The table below lists the maximum gap near the Fermi level and distance to the site's neighbours of 8 cadmium-doped crystals, as calculated with r2SCAN in VASP 6.6.1.

| crystal | crystal structure | defect | max. gap near the Fermi level (eV) | mean distance to neighbours (Å) |
|---|---|---|---|---|
| InGeSbTe4 | – | Cd-doped, sheet, cell of 28 atoms | 0.6 | 3.083 |
| In4As3P | P-4m2 | Cd-doped, cell of 32 atoms | 0.3 | 2.610 |
| AuPS4 | I-4 | Cd-doped, cell of 24 atoms | 1.4 | 2.561 |
| Mg2InCuS4 | I-42m | Cd-doped, cell of 32 atoms | 1.2 | 2.547 |
| Sc3AlN4 | R-3m | Cd-doped, cell of 32 atoms | 0.8 | 2.285 |
| Sc2TaNbO8 | P2 | Cd-doped, cell of 24 atoms | 4.0 | 2.245 |
| ScAl3O6 | R3 | Cd-doped, cell of 40 atoms | 5.3 | 2.226 |
| Sc2Si2O7 | Fd-3m | Cd-doped, cell of 44 atoms | 4.2 | 2.138 |

Of the crystals in the table, Cd-doped ScAl3O6 has the largest maximum gap near the Fermi level, at 5.3 eV, and Cd-doped In4As3P has the smallest, at 0.3 eV. The maximum gap near the Fermi level tends to decrease as the distance to the site's neighbours increases. Crystals whose distance to the site's neighbours is larger mostly show a smaller maximum gap near the Fermi level. The tendency is not followed by Cd-doped AuPS4 and Cd-doped Sc3AlN4. Here Cd-doped AuPS4 has the larger distance to the site's neighbours, 2.561 Å compared with 2.285 Å, while its maximum gap near the Fermi level of 1.4 eV is larger than the value of 0.8 eV for Cd-doped Sc3AlN4. Separating the 3 crystals that contain oxygen from the rest gives mean maximum gaps near the Fermi level of 4.5 eV and 0.9 eV, respectively.